# Substitution energy and distance to the site's neighbours in a set of point defects in crystals that contain molybdenum

This table covers 17 point defects in crystals that contain molybdenum. For each crystal it gives the substitution energy and distance to the site's neighbours. The values come from calculations with PET-OMat-S+D3(BJ), run in UPET.

```
crystal     crystal structure                                                                 defect  substitution energy (eV)  mean distance to neighbours (Å)
MoS2                 P6_3/mmc  Sc-doped, +0.75% biaxial strain in the (0001) plane, cell of 24 atoms                     0.141                            2.474
WMo3Se8                  Pmm2                                             Fe-doped, cell of 24 atoms                     1.930                            2.456
W3MoS8                   Pmm2                                              P-doped, cell of 24 atoms                     1.515                            2.442
WMoTeS3                  P3m1                                             In-doped, cell of 24 atoms                     3.923                            2.559
Mo4TeSe4S3                 Cm                                             Sb-doped, cell of 24 atoms                     1.564                            2.741
WMoTe2S2                   Cm                                             Al-doped, cell of 36 atoms                     1.853                            2.635
MoSnS4                  P-6m2                                             In-doped, cell of 24 atoms                     0.183                            2.570
Mo2Se3S                  P3m1                                             Sc-doped, cell of 24 atoms                    -0.249                            2.604
MoSeS                   P-6m2                                              P-doped, cell of 24 atoms                     0.977                            2.449
WMo3TeS7                 P3m1                                              V-doped, cell of 36 atoms                    -0.073                            2.501
Mo4Te3SeS4                 Cm                                             Nb-doped, cell of 24 atoms                    -0.881                            2.505
Mo2TeS3                  P3m1                                             Sb-doped, cell of 24 atoms                     0.514                            2.782
MoSe2                     R3m   P-doped, −0.75% biaxial strain in the (0001) plane, cell of 36 atoms                     0.913                            2.441
MoTeSe                  P-6m2                                              P-doped, cell of 24 atoms                     0.931                            2.459
Mo4Se3S5                 P3m1                                             Ta-doped, cell of 36 atoms                    -0.645                            2.436
Mo4TeSeS6                P3m1                                             Cl-doped, cell of 36 atoms                     0.480                            2.508
WMoSe4                  P-6m2                                             Nb-doped, cell of 24 atoms                    -0.560                            2.569
```

In-doped WMoTeS3 has the highest substitution energy in the table, at 3.923 eV. Nb-doped Mo4Te3SeS4 has the lowest, at -0.881 eV. Sorting these crystals by substitution energy gives no clear pattern in the distance to the site's neighbours.

Every defect is neutral. The pure elements serve as the source and sink of the exchanged atoms.